Maximum shift of a host atom and outward shift of the neighbours of point defects in crystals that contain zinc

This exercise uses 9 point defects in crystals that contain zinc. Their maximum shift of a host atom and outward shift of the neighbours come from calculations with SevenNet-0 in SevenNet.

```json
[
  {"crystal": "Zn3Hg2Se5", "crystal structure": "R3m", "defect": "Se vacancy (site 2 of 5), cell of 29 atoms", "max. shift of a host atom (Å)": 0.745, "mean outward shift of neighbours (Å)": -0.44},
  {"crystal": "MgZn2Cd3O6", "crystal structure": "P3m1", "defect": "O vacancy (site 4 of 6), cell of 35 atoms", "max. shift of a host atom (Å)": 0.489, "mean outward shift of neighbours (Å)": 0.35},
  {"crystal": "ZnSiAs2", "crystal structure": "I-42d", "defect": "As vacancy, cell of 31 atoms", "max. shift of a host atom (Å)": 0.451, "mean outward shift of neighbours (Å)": 0.08},
  {"crystal": "BaZnBO3F", "crystal structure": "P-6", "defect": "F vacancy, cell of 27 atoms", "max. shift of a host atom (Å)": 0.265, "mean outward shift of neighbours (Å)": -0.04},
  {"crystal": "MgZn3F8", "crystal structure": "Immm", "defect": "F vacancy (site 1 of 3), cell of 35 atoms", "max. shift of a host atom (Å)": 0.250, "mean outward shift of neighbours (Å)": 0.21},
  {"crystal": "Zn3CdO4", "crystal structure": "P3m1", "defect": "Zn-on-Cd antisite (site 2 of 2), cell of 48 atoms", "max. shift of a host atom (Å)": 0.225, "mean outward shift of neighbours (Å)": -0.18},
  {"crystal": "HfZn2GeO6", "crystal structure": "R3", "defect": "Ge-on-Zn antisite (site 1 of 2), cell of 40 atoms", "max. shift of a host atom (Å)": 0.190, "mean outward shift of neighbours (Å)": 0.19},
  {"crystal": "Li2ZnSeO", "crystal structure": "P4/mmm", "defect": "O vacancy, cell of 39 atoms", "max. shift of a host atom (Å)": 0.116, "mean outward shift of neighbours (Å)": 0.10},
  {"crystal": "Zn2AlNi3", "crystal structure": "P4/mmm", "defect": "Zn-on-Al antisite, cell of 24 atoms", "max. shift of a host atom (Å)": 0.034, "mean outward shift of neighbours (Å)": 0.02}
]
```

Of all the crystals, the O vacancy in MgZn2Cd3O6 has the largest outward shift of the neighbours. It is 0.35 Å. At the other end stands the Se vacancy in Zn3Hg2Se5, with -0.44 Å. The maximum shift of a host atom and the outward shift of the neighbours show no clear relation in this table.